## Computed mean nearest-neighbour distance and Fermi velocity of crystals that contain nickel

We calculate the mean nearest-neighbour distance and Fermi velocity of 15 crystals that contain nickel with LDA in Quantum ESPRESSO and collect the values in the table below.

| crystal | mean nearest-neighbour distance (Å) | mean Fermi velocity (×10⁵ m/s) |
|---|---|---|
| InNi3 (I4/mmm) | 2.54 | 2.031 |
| NiCu (CsCl type) | 2.38 | 2.237 |
| ZnNiPd2 (Pmm2) | 2.58 | 2.687 |
| NiPd (P4/mmm) | 2.56 | 2.796 |
| FeNi3 (Cu3Au type) | 2.44 | 2.876 |
| TaAl2Ni (I-4m2) | 2.65 | 3.194 |
| AlNi3 (Fm-3m) | 2.40 | 3.257 |
| NiPt (CsCl type) | 2.53 | 3.285 |
| NiIrRu2 (P-6m2) | 2.55 | 4.140 |
| NiMo (WC type) | 2.59 | 4.606 |
| Al2NiRu (P4/mmm) | 2.51 | 5.474 |
| NiSn (CsCl type) | 2.71 | 6.167 |
| NiPdSi (half-Heusler) | 2.37 | 7.271 |
| GaNi (CsCl type) | 2.46 | 7.292 |
| NiGe2 (fluorite) | 2.43 | 8.102 |

Across these crystals, the mean nearest-neighbour distance does not follow the Fermi velocity in any clear way. The mean nearest-neighbour distance peaks at 2.71 Å for NiSn and bottoms out at 2.37 Å for NiPdSi.